Defect formation energy, density of states near the Fermi level and maximum shift of a host atom of carbon interstitials

This data set lists the defect formation energy, density of states near the Fermi level and maximum shift of a host atom of 9 carbon interstitials, all calculated with r2SCAN in the unnamed code.

| crystal | crystal structure | defect | defect formation energy (eV) | DOS within 0.4 eV of the Fermi level (states/eV per atom) | max. shift of a host atom (Å) |
|---|---|---|---|---|---|
| RuWN2 | P3m1 | C interstitial, cell of 33 atoms | 5.5 | 0.426 | 0.548 |
| Ti4C3N | Pm-3m | C interstitial, cell of 33 atoms | 4.1 | 0.248 | 0.430 |
| HfTaNbC3 | I4mm | C interstitial, cell of 31 atoms | 4.5 | 0.267 | 0.355 |
| ZrHf2NbN4 | Cmmm | C interstitial, cell of 33 atoms | 6.5 | 0.308 | 0.338 |
| Zr2CN | P4/mmm | C interstitial, cell of 33 atoms | 4.6 | 0.241 | 0.312 |
| ZrAl3 | I4/mmm | C interstitial, cell of 41 atoms | 1.4 | 0.263 | 0.156 |
| Li | fcc | C interstitial, cell of 37 atoms | 1.7 | 0.427 | 0.152 |
| Cu | fcc | C interstitial, cell of 28 atoms | 2.8 | 0.306 | 0.104 |
| Ta5Si3 | P6_3/mcm | C interstitial, cell of 33 atoms | −3.1 | 0.424 | 0.067 |

The maximum shift of a host atom and the defect formation energy tend to go together in this table: a larger maximum shift of a host atom usually comes with a higher defect formation energy. The C interstitial in Ti4C3N and the C interstitial in ZrHf2NbN4 go against this tendency. The maximum shift of a host atom of the C interstitial in Ti4C3N (0.430 Å) is larger than that of the C interstitial in ZrHf2NbN4 (0.338 Å), yet its defect formation energy (4.1 eV) is lower than the defect formation energy of the C interstitial in ZrHf2NbN4 (6.5 eV). All defects are treated as neutral. Their energies refer to atoms exchanged with the pure elements.